### Change in volume per atom and maximum gap near the Fermi level across a set of point defects in crystals that contain magnesium

Using the unnamed code with PBE, I calculated the change in volume per atom and maximum gap near the Fermi level of 14 point defects in crystals that contain magnesium, as listed below.

| crystal | crystal structure | defect | change in volume (%) | max. gap near the Fermi level (eV) |
|---|---|---|---|---|
| MgZn3O4 | I222 | N-doped, −1.5% biaxial strain in the (100) plane, cell of 32 atoms | 0.120 | 0.868 |
| Mg2Zn5O7 | R3m | Y-doped, cell of 42 atoms | 2.837 | 0.622 |
| Mg2Zn3O5 | Imm2 | Ag-doped, cell of 30 atoms | 1.851 | 0.930 |
| Mg4CdO5 | I4/m | B-doped, cell of 40 atoms | -0.038 | 1.833 |
| Mg2HfSiO6 | R3 | Ga-doped, cell of 40 atoms | -1.062 | 4.572 |
| MgZnSe2 | P3m1 | 25% Ga | 0.951 | 1.028 |
| MgZn2HgTe4 | P-4m2 | Cu-doped, cell of 32 atoms | -0.980 | 0.590 |
| Mg4Zn3O7 | C2/m | N-doped, cell of 42 atoms | 0.206 | 1.863 |
| MgO | I4/mmm | N-doped, +0.8% biaxial strain in the (001) plane, cell of 54 atoms | 0.307 | 3.580 |
| Mg2Zn3SnSe3S3 | P31m | As-doped, cell of 36 atoms | -0.560 | 0.287 |
| MgZnO2 | P3m1 | Sn-doped, cell of 48 atoms | 2.088 | 0.624 |
| MgZn2Cd2S5 | R3m | Te-doped, cell of 40 atoms | 2.061 | 1.407 |
| MgCdSe2 | P3m1 | Sb-doped, cell of 36 atoms | 1.203 | 0.732 |
| MgZnCdO3 | P3m1 | In-doped, cell of 24 atoms | 3.903 | 0.695 |

In terms of change in volume per atom, In-doped MgZnCdO3 was at the top with 3.903 % and Ga-doped Mg2HfSiO6 at the bottom with -1.062 %. In this table the change in volume per atom and the maximum gap near the Fermi level showed no clear relation.